This screening covered 6 crystals with the wurtzite structure. Their lattice parameter c, minimum direct gap, density and volume per atom were computed with vdW-DF3-opt2 in Quantum ESPRESSO and are collected in the table.

```json
[
  {"crystal": "BP", "c (Å)": 5.30, "minimum direct gap (eV)": 2.8, "density (g/cm³)": 3.0, "volume per atom (Å³)": 11.704},
  {"crystal": "MgTe", "c (Å)": 7.47, "minimum direct gap (eV)": 2.4, "density (g/cm³)": 3.7, "volume per atom (Å³)": 33.769},
  {"crystal": "ZnS", "c (Å)": 6.25, "minimum direct gap (eV)": 2.0, "density (g/cm³)": 4.1, "volume per atom (Å³)": 19.572},
  {"crystal": "ZnTe", "c (Å)": 7.11, "minimum direct gap (eV)": 1.1, "density (g/cm³)": 5.6, "volume per atom (Å³)": 28.598},
  {"crystal": "CdTe", "c (Å)": 7.61, "minimum direct gap (eV)": 0.5, "density (g/cm³)": 5.6, "volume per atom (Å³)": 35.343},
  {"crystal": "GaN", "c (Å)": 5.22, "minimum direct gap (eV)": 1.8, "density (g/cm³)": 6.0, "volume per atom (Å³)": 11.531}
]
```

CdTe and BP mark the lower and upper limits of the minimum direct gap, with 0.5 eV and 2.8 eV respectively. There is a general trend for the density to fall as the minimum direct gap rises, although it does not hold for every crystal. The rule does not hold for every pair. Although GaN has the larger minimum direct gap (1.8 eV, compared with 0.5 eV for CdTe), its density of 6.0 g/cm³ is higher than the 5.6 g/cm³ of CdTe. Mean minimum direct gap: 1.3 eV for the 3 crystals that contain tellurium, 2.2 eV for all others.